# Maximum shift of a host atom and outward shift of the neighbours in a set of point defects in crystals that contain indium

All of the numbers in the following table come from calculations with PBE, run in the unnamed plane-wave code. They give the maximum shift of a host atom and outward shift of the neighbours of 18 point defects in crystals that contain indium.

| crystal | crystal structure | defect | max. shift of a host atom (Å) | mean outward shift of neighbours (Å) |
|---|---|---|---|---|
| Al2InSb3 | Cm | In vacancy (site 2 of 2), cell of 23 atoms | 0.4 | -0.28 |
| Ga5In3Sb8 | Pm | Ga vacancy (site 3 of 5), cell of 31 atoms | 0.5 | -0.27 |
| NaSrIn3P4 | P-43m | In-on-Sr antisite, cell of 36 atoms | 0.3 | -0.26 |
| In5AsP4 | R3m | In vacancy (site 3 of 5), cell of 29 atoms | 0.2 | -0.14 |
| GaIn2SbAs2 | P3m1 | Ga-on-In antisite (site 1 of 4), cell of 48 atoms | 0.1 | -0.13 |
| In2Ag | I4/mcm | Ag vacancy, cell of 23 atoms | 0.1 | -0.10 |
| InSbTe3 | P-1 | Sb-on-In antisite, cell of 30 atoms | 0.4 | -0.05 |
| In2SbAs | P-4m2 | As-on-In antisite (next to 4 As), cell of 32 atoms | 0.1 | -0.05 |
| Ga3InSb2As2 | P3m1 | As vacancy (next to 4 Ga), +1.6% biaxial strain in the (0001) plane, cell of 31 atoms | 0.6 | -0.03 |
| Ga5InAsP5 | P3m1 | Ga-on-As antisite, cell of 48 atoms | 0.1 | 0.01 |
| Ba2YInTe5 | Cmc2_1 | Ba vacancy (site 2 of 2), cell of 35 atoms | 0.1 | 0.05 |
| AlGa2In2As5 | R3m | As-on-Ga antisite (site 2 of 2), cell of 40 atoms | 0.1 | 0.09 |
| Al3In2Sb5 | R3m | In-on-Al antisite (site 1 of 3), cell of 30 atoms | 0.1 | 0.13 |
| Sc4AlInN6 | C2/m | Sc vacancy (site 2 of 2), cell of 23 atoms | 0.2 | 0.15 |
| Al3In2As5 | C2 | In-on-As antisite (site 3 of 3), cell of 40 atoms | 0.2 | 0.16 |
| AlIn3P4 | P-43m | In-on-P antisite, cell of 32 atoms | 0.3 | 0.18 |
| In2AsN | R3m | In vacancy (3-fold site), −2% biaxial strain in the (0001) plane, cell of 27 atoms | 0.4 | 0.42 |
| InCu7O4 | C2/m | In-on-Cu antisite (site 3 of 4), cell of 24 atoms | 0.5 | 0.51 |

Sorting the table by maximum shift of a host atom leaves the values of outward shift of the neighbours in no recognisable order, so the two appear unrelated in this set. Among the crystals listed, 7 contain antimony. Their outward shift of the neighbours averages -0.10 Å, compared with 0.10 Å for the others.